Below are PBEsol values of gap between filled and empty levels and distance to the site's neighbours for 11 hafnium-doped crystals, all calculated with GPAW 26.7.0.

| crystal | crystal structure | defect | gap between filled and empty levels (eV) | mean distance to neighbours (Å) |
|---|---|---|---|---|
| Ge3N4 | I-43d | Hf-doped, cell of 28 atoms | 1.7 | 2.026 |
| GeO2 | P4_2/mnm | Hf-doped, cell of 24 atoms | 1.6 | 2.038 |
| GeSnO4 | Cmmm | Hf-doped, cell of 24 atoms | 1.3 | 2.068 |
| Ti4Pt4SiGe3 | Amm2 | Hf-doped, cell of 24 atoms | 0.9 | 2.605 |
| TiSi3C4 | P-4m2 | Hf-doped, cell of 32 atoms | 0.9 | 2.115 |
| ZrSe2 | – | Hf-doped, sheet, cell of 36 atoms | 0.7 | 2.678 |
| CrCuSnS4 | Imma | Hf-doped, cell of 28 atoms | 0.3 | 2.517 |
| CdAs2 | I4_122 | Hf-doped, cell of 24 atoms | 0.0 | 2.632 |
| NbCu3Se4 | P-43m | Hf-doped, cell of 32 atoms | 0.0 | 2.522 |
| Al2InP3 | Cm | Hf-doped, cell of 36 atoms | 0.0 | 2.503 |
| GeBiSbTe4 | – | Hf-doped, sheet, cell of 28 atoms | 0.0 | 2.888 |

Hf-doped Ti4Pt4SiGe3 and Hf-doped CdAs2 have nearly the same distance to the site's neighbours, 2.605 Å and 2.632 Å, but their gap between filled and empty levels differs clearly, 0.9 eV against 0.0 eV. The gap between filled and empty levels is usually smaller where the distance to the site's neighbours is larger. Exceptions exist. One is Hf-doped ZrSe2, whose distance to the site's neighbours of 2.678 Å is larger than the 2.503 Å of Hf-doped Al2InP3, while its gap between filled and empty levels of 0.7 eV is larger than the 0.0 eV of Hf-doped Al2InP3.